Here we summarize revTPSS calculations in VASP of the band gaps for 9 crystals that contain oxygen. The crystal structures were relaxed beforehand with PBEsol. Unlike the other columns, the mean atomic mass is taken from the formula rather than calculated.

| crystal | structure | band gap (eV) | mean atomic mass (u) |
|---|---|---|---|
| SrAl2PbO6 | P4/mmm | 0.0 | 44.48 |
| La2NiSnO6 | P4/mmm | 0.0 | 55.12 |
| SrCaVO4 | I4mm | 0.0 | 34.66 |
| HfTaPb2O6 | Fm-3m | 0.0 | 86.98 |
| TaSbO5 | Pmma | 0.5 | 54.67 |
| Zr2AlTlO6 | Amm2 | 2.8 | 50.98 |
| Ta2Te2O9 | Fdd2 | 2.9 | 58.55 |
| SrPb2P2O8 | R-3m | 4.1 | 53.23 |
| BaSrZrSnO6 | F-43m | 4.5 | 53.09 |

Knowing the band gap of a crystal here tells you little about its mean atomic mass.

Not every crystal here is known to be makeable. Calculations like these cannot show that, and some of the crystals exist only on paper.